For 12 crystals of three elements, I calculated the volume per atom, density and effective electron mass with r2SCAN, using GPAW. The values are collected below.

| crystal | volume per atom (Å³) | density (g/cm³) | electron mass (mₑ) |
|---|---|---|---|
| NaCO2 (P2_1/c) | 11.67 | 2.384 | 2.470 |
| TiSiO4 (P-3m1) | 20.31 | 1.907 | 1.281 |
| NaBrO3 (R3m) | 15.92 | 3.148 | 0.639 |
| Al2BN3 (P6_3mc) | 9.01 | 3.281 | 0.486 |
| CsSrH3 (cubic perovskite) | 23.00 | 3.228 | 0.468 |
| Na2BrF (P4/mmm) | 20.48 | 2.936 | 0.430 |
| Al5InN6 (P4/mmm) | 9.18 | 5.030 | 0.413 |
| Na2Se2S (Cmc2_1) | 23.94 | 3.274 | 0.402 |
| Hf3Ge3N8 (P-6) | 14.66 | 7.004 | 0.330 |
| Zn2SeS (R3m) | 20.95 | 4.792 | 0.166 |
| In2CdSe4 (P-42m) | 29.16 | 5.352 | 0.150 |
| In3AsP2 (Imm2) | 26.52 | 5.023 | 0.049 |

Crystals with a higher density tend to have a smaller effective electron mass, although the trend is not strict. This does not hold for Hf3Ge3N8 and In3AsP2. Although the density of Hf3Ge3N8 is higher (7.004 g/cm³ compared with 5.023 g/cm³), its effective electron mass is larger (0.330 mₑ compared with 0.049 mₑ).